### Values of maximum zone-centre phonon frequency without LO shift and density calculated for crystals of space group P3m1

The table lists the calculated maximum zone-centre phonon frequency without LO shift and density of 9 crystals of space group P3m1. All values were obtained with SevenNet-0 in SevenNet 0.13.0.

| crystal | max. phonon at Γ, no LO shift (cm⁻¹) | density (g/cm³) |
|---|---|---|
| ScAl4BN6 | 1244.20 | 3.281 |
| In2Ag3Au3Sn | 140.76 | 9.821 |
| SrCeO3 | 514.29 | 5.825 |
| Cd7HgTe2S6 | 269.10 | 5.197 |
| MgCd2SnO4 | 502.91 | 5.478 |
| TiSi3C4 | 835.08 | 3.386 |
| ZrSi2C3 | 847.58 | 4.115 |
| Ti2NbAlC2 | 646.43 | 5.049 |
| In3TlAs4 | 197.38 | 5.785 |

- The density ranges from 3.281 g/cm³ for ScAl4BN6 to 9.821 g/cm³ for In2Ag3Au3Sn.
- Where the density is higher, the maximum zone-centre phonon frequency without LO shift is mostly lower.
- An exception to this trend is SrCeO3: its density is higher than that of Cd7HgTe2S6 (5.825 g/cm³ vs 5.197 g/cm³), yet its maximum zone-centre phonon frequency without LO shift is higher (514.29 cm⁻¹ vs 269.10 cm⁻¹).
- Among the crystals in the table, 3 contain carbon. Their mean density is 4.183 g/cm³, while that of the others is 5.898 g/cm³.